Computed values for crystals of two elements: minimum direct gap, density and volume per atom

This table gives 8 crystals of two elements and their minimum direct gap, density and volume per atom. All values come from optB86b-vdW calculations run in VASP 6.6.1.

```
crystal,structure,minimum direct gap (eV),density (g/cm³),volume per atom (Å³)
TiO2,P4_2/mnm,1.8,4.204,10.516
AlN,zinc blende,4.1,3.220,10.569
BP,P-6m2,0.8,2.168,15.999
CdS,wurtzite,1.1,4.714,25.444
SnS2,CdI2 type,1.6,4.402,22.990
GeC,P6_3/mmc,1.3,3.922,17.918
BeS,NiAs type,3.6,2.756,12.371
InSe,R3m,0.2,5.418,29.695
```

The table shows a tendency. The higher the density, the larger the volume per atom, in most cases. The tendency does not hold for TiO2 and BP. The density of TiO2 is higher: 4.204 g/cm³ against 2.168 g/cm³. But its volume per atom is smaller: 10.516 Å³ against 15.999 Å³. Density follows from two quantities: the mean atomic mass and the volume per atom. The first divided by the second, with u and Å³ as units, gives g/cm³ after multiplication by 1.6605. The lowest density is found for BP, with 2.168 g/cm³. The highest is found for InSe, with 5.418 g/cm³.